This table covers 10 films with (010) faces. Listed are electron affinity and surface energy, calculated at the PBEsol level with Quantum ESPRESSO.

```
crystal          crystal structure    film  electron affinity (eV)  surface energy (J/m²)
ScAlGaN3(010)                 Imm2   6.5 Å                   2.657                   1.12
GaIn2AsP2(010)                Imm2   8.2 Å                   4.044                   0.68
Ga3InSbAs3(010)                 Cm   8.3 Å                   3.985                   0.54
Al2In2AsN3(010)                 Cm   8.8 Å                   4.450                   0.88
Au2O3(010)                    Fdd2  12.8 Å                   6.308                   1.32
AgPS3(010)                    C2/m  10.1 Å                   3.924                   0.26
Ca3MnO4(010)                  C2/m   8.3 Å                   1.835                   1.35
InTe(010)                     C2/m   4.4 Å                   4.372                   0.15
CdPbO2(010)                 P2_1/m   6.0 Å                   3.034                   0.44
GaCuSeS(010)                    Cc   3.8 Å                   3.626                   0.39
```

At the top of the surface energy range is Ca3MnO4(010) with 1.35 J/m². At the bottom is InTe(010) with 0.15 J/m². No clear link between electron affinity and surface energy appears in these data. Mean surface energy is 1.04 J/m² for the 3 crystals that contain oxygen and 0.57 J/m² for the rest. For Al2In2AsN3(010) and InTe(010), electron affinity is nearly equal at 4.450 eV and 4.372 eV, while surface energy differs clearly, 0.88 J/m² against 0.15 J/m².